The values below are minimum direct gap, effective electron mass and density of 7 crystals of space group P4/mmm, computed with PBE as implemented in VASP.

<table>
<tr><th>crystal</th><th>minimum direct gap (eV)</th><th>electron mass (mₑ)</th><th>density (g/cm³)</th></tr>
<tr><td>Sr2Ti3PbO9</td><td>2.124</td><td>0.63</td><td>6.016</td></tr>
<tr><td>LiGe2BiO6</td><td>1.666</td><td>0.21</td><td>6.944</td></tr>
<tr><td>Tl2SnPbI6</td><td>0.772</td><td>0.14</td><td>4.979</td></tr>
<tr><td>CsGeIBr2</td><td>0.611</td><td>0.10</td><td>4.305</td></tr>
<tr><td>ZrTi2Pb3O9</td><td>1.662</td><td>0.77</td><td>7.939</td></tr>
<tr><td>Sr3Zr2PbO9</td><td>1.513</td><td>0.34</td><td>5.918</td></tr>
<tr><td>Ba3ZrSn2O9</td><td>1.555</td><td>0.24</td><td>6.630</td></tr>
</table>

Crystals with a higher density mostly have a larger minimum direct gap as well, though not without exception. Against this tendency, ZrTi2Pb3O9 combines a higher density than Sr2Ti3PbO9 (7.939 g/cm³ against 6.016 g/cm³) with a minimum direct gap that is smaller (1.662 eV against 2.124 eV).